Crystals that contain nitrogen: bulk modulus and maximum atomic spin moment

Calculated bulk modulus and maximum atomic spin moment of 7 crystals that contain nitrogen (r2SCAN, VASP 6.6.1).

| crystal | structure | bulk modulus (GPa) | max. spin moment of an atom (μB) |
|---|---|---|---|
| TiCr3N4 | Pm-3m | 274.77 | 2.78 |
| Hf3CrN4 | Pm-3m | 269.75 | 3.36 |
| TiN | WC type | 262.57 | 0.62 |
| HfCr3N4 | Pm-3m | 258.61 | 2.87 |
| HfCrN2 | P4/mmm | 249.48 | 3.02 |
| ZrCrN2 | P4/mmm | 235.97 | 3.14 |
| Co4N | Pm-3m | 230.76 | 2.08 |

The maximum atomic spin moment ranges from 0.62 μB for TiN to 3.36 μB for Hf3CrN4. Across the table, maximum atomic spin moment and bulk modulus vary without a clear relation. The 3 crystals that contain hafnium have a mean maximum atomic spin moment of 3.08 μB, the others one of 2.15 μB.